**Crystals of space group P4/nmm that contain nitrogen: density, lattice parameter c and bulk modulus**

The table below gives the density, lattice parameter c and bulk modulus for 11 crystals of space group P4/nmm that contain nitrogen. All numbers come from PBE calculations run in VASP.

| crystal | density (g/cm³) | c (Å) | bulk modulus (GPa) |
|---|---|---|---|
| SrTiN2 | 4.6 | 7.7581 | 121.22 |
| YScN2 | 5.1 | 9.4085 | 169.76 |
| BaZnNF | 5.9 | 9.0001 | 70.20 |
| ScInN2 | 6.3 | 9.2436 | 176.98 |
| InAlN2 | 6.4 | 8.8356 | 178.36 |
| YInN2 | 6.9 | 9.4202 | 153.89 |
| TaAlN | 9.2 | 9.2171 | 149.44 |
| HfTiN2 | 9.8 | 8.8316 | 257.38 |
| TaVN | 11.6 | 7.4629 | 277.91 |
| TaNbN | 12.0 | 8.0250 | 255.05 |
| TaRuN | 13.5 | 7.9810 | 292.83 |

The table spans values of the bulk modulus from 70.20 GPa to 292.83 GPa. The top value is found for TaRuN. The bottom value is found for BaZnNF. Most crystals with a higher bulk modulus also show a higher density. This does not have to hold for every pair. The trend does not hold for ScInN2 and TaAlN. ScInN2 has a bulk modulus of 176.98 GPa, while TaAlN has 149.44 GPa. However, ScInN2 has a density of 6.3 g/cm³, which is lower than the 9.2 g/cm³ of TaAlN. A mean bulk modulus of 243.81 GPa is found for the 4 crystals that contain tantalum. The remaining crystals give a mean of 161.11 GPa.